Crystals of space group Cmmm that contain molybdenum and their Fermi velocity and mean nearest-neighbour distance

Set out below are the Fermi velocity and mean nearest-neighbour distance of 12 crystals of space group Cmmm that contain molybdenum. Every value was calculated with the unnamed code, using r2SCAN.

```json
[
  {"crystal": "TaMo", "mean Fermi velocity (×10⁵ m/s)": 6.7, "mean nearest-neighbour distance (Å)": 2.743},
  {"crystal": "W3Mo", "mean Fermi velocity (×10⁵ m/s)": 7.9, "mean nearest-neighbour distance (Å)": 2.738},
  {"crystal": "WMo", "mean Fermi velocity (×10⁵ m/s)": 8.1, "mean nearest-neighbour distance (Å)": 2.729},
  {"crystal": "NbWMo2", "mean Fermi velocity (×10⁵ m/s)": 7.4, "mean nearest-neighbour distance (Å)": 2.726},
  {"crystal": "TaMo3", "mean Fermi velocity (×10⁵ m/s)": 7.3, "mean nearest-neighbour distance (Å)": 2.720},
  {"crystal": "NbMo3", "mean Fermi velocity (×10⁵ m/s)": 7.3, "mean nearest-neighbour distance (Å)": 2.719},
  {"crystal": "TiMo3", "mean Fermi velocity (×10⁵ m/s)": 4.6, "mean nearest-neighbour distance (Å)": 2.708},
  {"crystal": "TiNbMo2", "mean Fermi velocity (×10⁵ m/s)": 4.0, "mean nearest-neighbour distance (Å)": 2.707},
  {"crystal": "AgMo", "mean Fermi velocity (×10⁵ m/s)": 6.0, "mean nearest-neighbour distance (Å)": 2.641},
  {"crystal": "NbCo2Mo", "mean Fermi velocity (×10⁵ m/s)": 4.4, "mean nearest-neighbour distance (Å)": 2.638},
  {"crystal": "TaCo2Mo", "mean Fermi velocity (×10⁵ m/s)": 4.2, "mean nearest-neighbour distance (Å)": 2.636},
  {"crystal": "HfMo2N", "mean Fermi velocity (×10⁵ m/s)": 3.7, "mean nearest-neighbour distance (Å)": 2.143}
]
```

At 8.1 ×10⁵ m/s, the Fermi velocity of WMo is the highest in the table, whereas that of HfMo2N, at 3.7 ×10⁵ m/s, is the lowest. Taken as a whole, the table shows the mean nearest-neighbour distance increasing with the Fermi velocity, albeit not in every case. The tendency does not hold for NbWMo2 and TaMo. Although the Fermi velocity of NbWMo2 is higher (7.4 ×10⁵ m/s as against 6.7 ×10⁵ m/s), its mean nearest-neighbour distance of 2.726 Å is smaller than the 2.743 Å of TaMo. Another case of this kind concerns NbCo2Mo and TiNbMo2. Although the Fermi velocity of NbCo2Mo is higher (4.4 ×10⁵ m/s, as opposed to 4.0 ×10⁵ m/s for TiNbMo2), its mean nearest-neighbour distance is smaller, namely 2.638 Å against 2.707 Å. If one separates the 3 crystals that contain tungsten from the others, the mean Fermi velocity is 7.8 ×10⁵ m/s in the first group and 5.4 ×10⁵ m/s in the second.